**The minimum direct gaps of crystals that contain oxygen**

Using CP2K 2026.2 at the LDA level, we have calculated the minimum direct gaps of 8 crystals that contain oxygen, and the table below sets them side by side. The starting point for these calculations was a set of structures already relaxed with rev-vdW-DF2. Only the mean atomic mass stands apart from the calculated values, because it is determined by the formula.

\begin{tabular}{lrrr}
\hline
crystal & structure & mean atomic mass (u) & minimum direct gap (eV) \\
\hline
Mg2CdSnO4 & P4mm & 43 & 0.923 \\
Mg2CdPbO4 & P4mm & 54 & 0.928 \\
Mg2CdGeO4 & P4mm & 37 & 0.984 \\
MgSn5O6 & P4mm & 59 & 1.494 \\
ZnGeSn2O4 & P4mm & 55 & 1.653 \\
PbO & Cmce & 112 & 1.665 \\
MgSnO2 & P4/nmm & 44 & 1.760 \\
ZnGeO2 & P4/nmm & 43 & 1.994 \\
\hline
\end{tabular}

The minimum direct gap ranges from 0.923 eV for Mg2CdSnO4 up to 1.994 eV for ZnGeO2. Setting the mean atomic mass beside the minimum direct gap, we see no recognizable trend in the values of this table. Although the mean atomic mass of Mg2CdPbO4, 54 u, is close to that of ZnGeSn2O4, 55 u, the minimum direct gap of the two is clearly different: 0.928 eV against 1.653 eV.

We should keep in mind that such calculations say nothing about whether every one of these crystals can be made. Some of them are known only on paper.